**Tellurium interstitials in crystals that contain tellurium, with maximum shift of a host atom and defect formation energy**

We calculated the maximum shift of a host atom and defect formation energy of 8 tellurium interstitials in crystals that contain tellurium with PET-OMAD-S, using UPET. The table collects the results.

\begin{tabular}{lrrrr}
\hline
crystal & crystal structure & defect & max. shift of a host atom (Å) & defect formation energy (eV) \\
\hline
PtTe & R-3m & Te interstitial, +1\% biaxial strain in the (0001) plane, cell of 29 atoms & 2.17 & 0.942 \\
ZnHg2Te2Se & Imm2 & Te interstitial, cell of 31 atoms & 2.91 & 1.065 \\
CdHg3Te4 & Pmm2 & Te interstitial, cell of 33 atoms & 1.37 & 1.193 \\
Cd2TeS & P-4m2 & Te interstitial, cell of 33 atoms & 1.40 & 1.409 \\
ZnCdHgTe3 & Imm2 & Te interstitial, cell of 31 atoms & 1.49 & 1.607 \\
Cd6TeSe2S3 & Cm & Te interstitial, cell of 37 atoms & 1.61 & 1.870 \\
SnPb4TeS4 & Cm & Te interstitial, cell of 31 atoms & 0.92 & 2.251 \\
LaYSb2Te2 & P4mm & Te interstitial, cell of 25 atoms & 1.28 & 3.099 \\
\hline
\end{tabular}

Crystals with a higher defect formation energy mostly have a smaller maximum shift of a host atom. The Te interstitial in CdHg3Te4 and the Te interstitial in Cd6TeSe2S3 are one counterexample. The defect formation energy of the Te interstitial in Cd6TeSe2S3 (1.870 eV) is higher than that of the Te interstitial in CdHg3Te4 (1.193 eV), but the maximum shift of a host atom of the Te interstitial in Cd6TeSe2S3 (1.61 Å) is larger than that of the Te interstitial in CdHg3Te4 (1.37 Å).

The defect formation energy ranges from 0.942 eV for the Te interstitial in PtTe up to 3.099 eV for the Te interstitial in LaYSb2Te2. If we group by whether the crystals contain mercury, the 3 that do average 1.288 eV in defect formation energy, and the others 1.914 eV. Defect energies refer to neutral defects, with atoms exchanged against the pure elements.